The table lists the work function and density of states near the Fermi level of 12 films with (111) faces, calculated with r2SCAN in VASP. Structural relaxation preceded these calculations and used PBEsol.

| crystal | crystal structure | film | work function (eV) | DOS within 0.2 eV of the Fermi level (states/eV per atom) |
|---|---|---|---|---|
| Au(111) | fcc | 18.8 Å | 5.26 | 0.27 |
| LaPd3(111) | Cu3Au type | 4.8 Å | 3.17 | 0.32 |
| Ga2Au(111) | antifluorite | 14.1 Å | 4.40 | 0.37 |
| In2Au(111) | antifluorite | 15.1 Å | 4.16 | 0.39 |
| HfAl3(111) | Cu3Au type | 7.0 Å | 4.53 | 0.43 |
| NiCu3(111) | Cu3Au type | 8.2 Å | 4.86 | 0.46 |
| Ti2Al3Pt3(111) | – | 9 Å, Pt at the surface | 4.36 | 0.63 |
| HfIr3(111) | Cu3Au type | 4.5 Å | 4.55 | 0.67 |
| Fe3Ni(111) | Cu3Au type | 4.0 Å | 4.83 | 0.88 |
| Ni(111) | fcc | 12.0 Å | 4.90 | 1.16 |
| Nb(111) | – | 8 Å, Nb at the surface | 3.72 | 1.26 |
| Ru3Sb(111) | Cu3Au type | 6.8 Å | 4.46 | 1.51 |

Across the table, the density of states near the Fermi level varies without evident dependence on the work function. HfAl3(111) and Ru3Sb(111) have nearly the same work function, 4.53 eV and 4.46 eV, but clearly different values of density of states near the Fermi level, 0.43 states/eV per atom and 1.51 states/eV per atom. A mean density of states near the Fermi level of 0.34 states/eV per atom is found for the 3 crystals that contain gold, compared with 0.81 states/eV per atom for all others.